For 15 films that contain gallium, the surface energy and mean nearest-neighbour distance were computed with SevenNet-l3i5+D3(BJ) using SevenNet, and the results are collected in the following table.

```
crystal           crystal structure    film  surface energy (J/m²)  mean nearest-neighbour distance (Å)
AlGaO3(0001)                    R-3   8.9 Å                    1.3                                1.861
Ga3AlN4(010)                     Cm   4.8 Å                    2.2                                1.868
AlGa2N3(11-20)                 P3m1   9.5 Å                    2.3                                1.884
Ga2O3(0001)                    R-3c   9.0 Å                    1.2                                1.888
InGaZnO4(11-20)                 R3m   6.6 Å                    1.2                                1.953
GaInO3(0001)                    R-3   4.7 Å                    1.4                                2.013
ScGaIn2N4(11-20)               R-3m   8.0 Å                    1.8                                2.124
GaInS3(10-10)                   R32   5.5 Å                    0.3                                2.314
Al2GaP3(010)                     Cc  11.7 Å                    1.1                                2.335
AlGa3As2P2(010)                  Cm   9.8 Å                    1.0                                2.365
GaInAsP(11-20)                  R3m   4.1 Å                    0.7                                2.403
GaAlAs2(11-20)                 P3m1   4.0 Å                    0.7                                2.414
GaAs(110)               zinc blende  12.1 Å                    0.8                                2.445
Ga3InAs4(010)                    Cm   6.1 Å                    0.7                                2.467
GaInSbAs(100)                  Pmm2  10.9 Å                    0.6                                2.586
```

In general, the mean nearest-neighbour distance is smaller where the surface energy is higher. This does not hold for GaAs(110) compared with GaInS3(10-10). With a higher surface energy, 0.8 J/m² versus 0.3 J/m², GaAs(110) nonetheless has a larger mean nearest-neighbour distance, 2.445 Å versus 2.314 Å.

For ScGaIn2N4(11-20) and Ga2O3(0001), the tendency is not followed either. ScGaIn2N4(11-20) is found to have the higher surface energy of the two (1.8 J/m² and 1.2 J/m², respectively), whereas the mean nearest-neighbour distance calculated for ScGaIn2N4(11-20) (2.124 Å) is larger than that calculated for Ga2O3(0001) (1.888 Å). For the subset of 3 crystals that contain nitrogen, the average surface energy amounts to 2.1 J/m², whereas the other crystals average 0.9 J/m². The lowest surface energy was calculated for GaInS3(10-10), 0.3 J/m², whereas AlGa2N3(11-20) reaches the highest surface energy in the set, 2.3 J/m².